Listed below are 6 crystals that contain thorium. For each, the formation energy, minimum optical phonon frequency and minimum direct gap were obtained by calculation with PBEsol in VASP.

<table>
<tr><th>crystal</th><th>formation energy (eV/atom)</th><th>min. optical phonon at Γ (cm⁻¹)</th><th>minimum direct gap (eV)</th></tr>
<tr><td>ThCs2F6 (P-62m)</td><td>−3.61</td><td>39.54</td><td>6.5</td></tr>
<tr><td>ThO2 (rutile)</td><td>−3.78</td><td>59.72</td><td>4.2</td></tr>
<tr><td>Th2ZrO6 (P-3m1)</td><td>−3.80</td><td>−69.67</td><td>3.9</td></tr>
<tr><td>Th2SN2 (I4/mmm)</td><td>−1.97</td><td>55.20</td><td>1.8</td></tr>
<tr><td>Th2TeN2 (I4/mmm)</td><td>−1.91</td><td>67.57</td><td>1.5</td></tr>
<tr><td>ThPdSn (half-Heusler)</td><td>−0.90</td><td>133.93</td><td>0.4</td></tr>
</table>

The minimum optical phonon frequency and the formation energy tend to rise together across the table. An exception is ThO2 compared with ThCs2F6. Although ThO2 has the higher minimum optical phonon frequency, 59.72 cm⁻¹ against 39.54 cm⁻¹, its formation energy of −3.78 eV/atom is lower than the −3.61 eV/atom of ThCs2F6. Following the usual convention, an imaginary frequency is entered in the table as a negative number, and any such entry indicates that the structure in this form is not stable.